This table holds mean nearest-neighbour distance and minimum direct gap for 11 films with (100) faces, all calculated in Quantum ESPRESSO at the PBEsol level.

\begin{tabular}{lrrrr}
\hline
crystal & crystal structure & film & mean nearest-neighbour distance (Å) & minimum direct gap (eV) \\
\hline
CO2(100) & P4\_12\_12 & 4.0 Å & 1.244 & 4.74 \\
BaCO3(100) & C2/m & 6.7 Å & 1.553 & 3.92 \\
ZnSiN2(100) & Pna2\_1 & 5.2 Å & 1.719 & 2.50 \\
GaAlN2(100) & P-4m2 & 4.7 Å & 1.849 & 1.56 \\
HfTiO4(100) & C2 & 4.8 Å & 1.862 & 3.94 \\
HfO2(100) & – & 7 Å, O at the surface & 2.009 & 3.81 \\
YSc4N5(100) & C2/m & 9.3 Å & 2.088 & 0.65 \\
B3Sb2As(100) & Imm2 & 7.2 Å & 2.101 & 0.44 \\
CsRbO2(100) & Imm2 & 8.4 Å & 2.121 & 0.99 \\
InCd2CuS4(100) & I-42m & 14.1 Å & 2.368 & 0.90 \\
Pb4TeSeS2(100) & C2/m & 14.0 Å & 2.827 & 1.10 \\
\hline
\end{tabular}

At the top of the minimum direct gap range is CO2(100) with 4.74 eV. At the bottom is B3Sb2As(100) with 0.44 eV. Minimum direct gap and mean nearest-neighbour distance tend to move in opposite directions: where minimum direct gap is larger, mean nearest-neighbour distance is usually smaller.

Pb4TeSeS2(100) and YSc4N5(100) break the pattern. Minimum direct gap: 1.10 eV for Pb4TeSeS2(100), 0.65 eV for YSc4N5(100). Mean nearest-neighbour distance: 2.827 Å for Pb4TeSeS2(100), 2.088 Å for YSc4N5(100), so the mean nearest-neighbour distance of Pb4TeSeS2(100) is larger. Averaged over the 5 crystals that contain oxygen, minimum direct gap is 3.48 eV. Over the remaining crystals it is 1.19 eV.